## The ionisation energy and electron affinity of films with (11-20) faces from calculation

For 9 films with (11-20) faces, the ionisation energy and electron affinity were computed with VASP 6.6.1 using r2SCAN. The values are collected in the table below. The structures used here are those obtained from a preceding relaxation with PBEsol.

```
crystal	crystal structure	film	ionisation energy (eV)	electron affinity (eV)
YScAlN3(11-20)	P3m1	8.0 Å	3.217	2.17
ScGaN2(11-20)	P3m1	10.1 Å	4.501	2.18
YScIn2N4(11-20)	–	7 Å, Y at the surface	4.249	2.77
InBSbN(11-20)	P3m1	3.6 Å	4.647	3.64
NaBiTe2(11-20)	R3m	10.5 Å	5.133	3.94
In2AsP(11-20)	R3m	10.6 Å	5.234	4.04
Ge3C(11-20)	R3m	7.2 Å	4.405	4.36
ZnGeAs2(11-20)	R3m	4.0 Å	5.560	4.36
ZnSnN2(11-20)	P3m1	5.1 Å	5.537	5.12
```

Crystals with a higher ionisation energy tend to have a larger electron affinity as well. A comparison of NaBiTe2(11-20) with Ge3C(11-20) runs the other way. With 5.133 eV against 4.405 eV, the ionisation energy of NaBiTe2(11-20) is higher, while its electron affinity, 3.94 eV against 4.36 eV, is smaller. Averaged over the 3 crystals that contain scandium, the electron affinity is 2.37 eV, whereas the others average 4.24 eV.